**Computed density of states near the Fermi level and volume per atom for crystals of space group Cmmm that contain nickel**

This table covers 7 crystals of space group Cmmm that contain nickel. For each crystal it gives the density of states near the Fermi level and volume per atom. The values come from calculations with PBE in the unnamed plane-wave code.

\begin{tabular}{lrr}
\hline
crystal & DOS within 0.2 eV of the Fermi level (states/eV per atom) & volume per atom (Å³) \\
\hline
Fe4Ni3Pt & 0.63 & 12.050 \\
Ni3Ag2Ru5 & 1.35 & 13.688 \\
LaZnNiSi & 0.78 & 19.097 \\
LaGa2Ni & 0.73 & 20.101 \\
La2AlGa3Ni2 & 0.75 & 20.105 \\
FeNiCl4 & 0.78 & 20.106 \\
LaCdNiSi & 0.72 & 20.763 \\
\hline
\end{tabular}

Compare the volume per atom with the density of states near the Fermi level. No clear pattern appears. Measured volumes are usually slightly smaller than those from PBE. This makes the calculated densities slightly too low.